The Young's modulus, lattice parameter a and bulk modulus of crystals of space group Pmmm that contain nickel

We calculate the Young's modulus, lattice parameter a and bulk modulus of 16 crystals of space group Pmmm that contain nickel with SevenNet-0, using SevenNet, and collect the values in the table below. We take the mean atomic mass directly from the formula rather than from the calculations.

| crystal | mean atomic mass (u) | Young's modulus (GPa) | a (Å) | bulk modulus (GPa) |
|---|---|---|---|---|
| NiPt3S4 | 96.52 | 59.55 | 3.43 | 115.79 |
| Mn2ZnAl4Ni | 42.73 | 114.23 | 2.78 | 128.36 |
| NiAgPd4Sn2 | 103.71 | 85.02 | 3.90 | 135.50 |
| FeCoNiPd | 69.97 | 131.40 | 3.49 | 139.68 |
| MnInNiRh | 82.84 | 93.17 | 3.48 | 143.44 |
| MnCoNi5Cu | 58.86 | 136.14 | 3.62 | 148.46 |
| MnFeCoNi5 | 57.90 | 154.11 | 3.64 | 153.05 |
| Fe2Co3Ni3 | 58.07 | 142.31 | 3.49 | 155.00 |
| Fe2Ni5Cu | 58.59 | 139.65 | 3.49 | 166.23 |
| Fe2Ni5Pt | 75.03 | 147.55 | 3.58 | 182.70 |
| Co2NiPd | 70.74 | 177.67 | 2.60 | 207.98 |
| Ni2PdPt | 104.72 | 172.76 | 2.72 | 216.87 |
| NiPdPtRu | 115.32 | 189.85 | 3.80 | 223.05 |
| CoNi2Pt | 92.85 | 190.88 | 2.62 | 242.77 |
| CoNiW2 | 121.33 | 97.84 | 2.66 | 253.87 |
| CoNi2W | 90.04 | 212.20 | 2.64 | 265.59 |

The Young's modulus ranges from 59.55 GPa for NiPt3S4 to 212.20 GPa for CoNi2W. Crystals with a higher bulk modulus tend to have a higher Young's modulus as well, though the relation is not strict. The tendency does not hold for CoNiW2 and MnFeCoNi5. With 253.87 GPa against 153.05 GPa, CoNiW2 has the higher bulk modulus, yet its Young's modulus is lower: 97.84 GPa against 154.11 GPa.